Calculations with PBEsol in VASP supply the outward shift of the neighbours, maximum shift of a host atom and defect formation energy of 11 point defects in crystals that contain sulfur, and these values make up the table below.

| crystal | crystal structure | defect | mean outward shift of neighbours (Å) | max. shift of a host atom (Å) | defect formation energy (eV) |
|---|---|---|---|---|---|
| Zn3SeS2 | R3m | S-on-Se antisite, cell of 24 atoms | -0.08 | 0.10 | -0.351 |
| Zn4TeSe2S | P-42m | S-on-Se antisite, cell of 32 atoms | -0.09 | 0.09 | -0.204 |
| ZnCd5Se4S2 | P3m1 | Se-on-S antisite (site 2 of 2), cell of 36 atoms | 0.09 | 0.09 | 0.134 |
| Hf2S | P6_3/mmc | S vacancy, cell of 23 atoms | -0.08 | 0.09 | 1.060 |
| CdPb2SeS2 | P3m1 | Se-on-Pb antisite (next to 6 S), cell of 24 atoms | -0.09 | 0.49 | 1.796 |
| Zn2Cd2TeSe2S | P3m1 | Zn vacancy (next to 3 S and 1 Se), cell of 31 atoms | 0.01 | 0.36 | 2.930 |
| Zn3Cd3SeS5 | P3m1 | S vacancy (site 3 of 5), cell of 35 atoms | 0.01 | 0.77 | 3.130 |
| Cd3SeS2 | P3m1 | Cd-on-Se antisite, cell of 24 atoms | 0.13 | 0.38 | 3.507 |
| Mg2ZnCdS4 | R3m | S vacancy (next to 3 Mg and 1 Zn), cell of 31 atoms | -0.24 | 0.52 | 3.900 |
| CdZnS2 | R3m | Zn vacancy, cell of 27 atoms | 0.01 | 0.20 | 4.028 |
| Mo3Te2Se3S | – | Mo vacancy (next to 2 S, 2 Se and 2 Te), sheet, cell of 26 atoms | -0.14 | 0.52 | 5.019 |

A general tendency may be observed here: the higher the defect formation energy, the larger, as a rule, the maximum shift of a host atom. The tendency does not hold in every case. Compare the Zn vacancy in CdZnS2 and the Se-on-Pb antisite in CdPb2SeS2: the former has the higher defect formation energy (4.028 eV against 1.796 eV), but its maximum shift of a host atom is smaller (0.20 Å against 0.49 Å). Grouping the table, we obtain a mean maximum shift of a host atom of 0.40 Å for the 7 crystals that contain cadmium and of 0.20 Å for all others.

The defects are taken to be neutral, and their energies refer to atoms exchanged with the pure elements.